Formation energy and mean nearest-neighbour distance in crystals that contain nitrogen

Using UPET and the PET-MAD-S 1.6 method, we computed the formation energy and mean nearest-neighbour distance for 20 crystals that contain nitrogen, and the table gathers them in one place. Unlike the other columns, the mean atomic mass requires no calculation of the crystal. The formula alone fixes it.

\begin{tabular}{lrrrr}
\hline
crystal & structure & formation energy (eV/atom) & mean atomic mass (u) & mean nearest-neighbour distance (Å) \\
\hline
Ga2AsN3 & R3 & 0.03 & 42.7 & 1.94 \\
MoN & rock salt & -0.11 & 55.0 & 2.17 \\
AlAsPN & Pmm2 & -0.15 & 36.7 & 2.09 \\
AlIn3P2N2 & Cm & -0.22 & 57.7 & 2.16 \\
Ga2In2As3N & Pm & -0.26 & 76.0 & 2.30 \\
Al2Ga4Sb3N3 & Pm & -0.32 & 61.7 & 2.18 \\
V2W5N7 & Amm2 & -0.55 & 79.9 & 2.14 \\
Zn4Si2GeSnN8 & P1 & -0.59 & 38.8 & 1.85 \\
AlB3PN3 & Cm & -0.75 & 16.6 & 1.57 \\
VMoN2 & P3m1 & -0.92 & 43.7 & 2.10 \\
Nb2CN & P-3m1 & -1.00 & 53.0 & 2.22 \\
Sc2GaInN4 & P4mm & -1.10 & 41.3 & 2.15 \\
MgBe2N2 & P-3m1 & -1.23 & 14.1 & 1.85 \\
ZrNbCN & R3m & -1.26 & 52.5 & 2.25 \\
Hf3Si3N8 & Imm2 & -1.28 & 52.3 & 1.87 \\
Sc2Al3BN6 & Cm & -1.41 & 22.1 & 1.82 \\
Ti2NbN3 & C2/m & -1.71 & 38.4 & 2.12 \\
Zr2HfCN2 & P-3m1 & -1.72 & 66.8 & 2.27 \\
YSc3GaN5 & R3m & -1.73 & 36.4 & 2.24 \\
Hf4CN3 & C2/m & -1.76 & 96.0 & 2.25 \\
\hline
\end{tabular}

- The formation energy ranges from -1.76 eV/atom for Hf4CN3 up to 0.03 eV/atom for Ga2AsN3.
- The formation energy does not appear to follow the mean nearest-neighbour distance in any clear way for this set of crystals.
- Compare Nb2CN and YSc3GaN5. Their mean nearest-neighbour distance hardly differs, at 2.22 Å and 2.24 Å, while their formation energy is clearly apart, at -1.00 eV/atom and -1.73 eV/atom.